Point defects in crystals that contain germanium: computed change in volume per atom and distance to the site's neighbours

Using tblite with GFN1-xTB, the change in volume per atom and distance to the site's neighbours were calculated for 8 point defects in crystals that contain germanium, and the table below gives the values.

\begin{tabular}{lrrrr}
\hline
crystal & crystal structure & defect & change in volume (\%) & mean distance to neighbours (Å) \\
\hline
Ge2Sn & P3m1 & As-doped, cell of 24 atoms & 0.344 & 2.635 \\
Si5Ge6Sn & P3m1 & 4.17\% C & -4.008 & 2.063 \\
SiGe & R3m & 6.25\% C & -3.575 & 2.159 \\
SiGe2Sn & P-4m2 & 25\% B & -9.104 & 2.138 \\
Si3Ge4Sn & Pmm2 & Al-doped, cell of 32 atoms & 0.457 & 2.490 \\
Si3Ge7 & R3m & Al-doped, cell of 40 atoms & 0.525 & 2.508 \\
Ge3Sn & Pmn2\_1 & As-doped, cell of 32 atoms & -0.779 & 2.558 \\
SiGeSn & P-3m1 & 12.5\% P & -0.745 & 2.456 \\
\hline
\end{tabular}

The change in volume per atom spans from -9.104 % for SiGe2Sn with 25% B up to 0.525 % for Al-doped Si3Ge7. On the whole, a larger distance to the site's neighbours goes with a larger change in volume per atom in this table. Against this trend, As-doped Ge2Sn has a larger distance to the site's neighbours than Al-doped Si3Ge7 (2.635 Å and 2.508 Å), but a change in volume per atom that is smaller, 0.344 % as opposed to 0.525 %. Close in distance to the site's neighbours (2.159 Å and 2.138 Å), the crystals SiGe with 6.25% C and SiGe2Sn with 25% B are far apart in change in volume per atom, at -3.575 % and -9.104 %.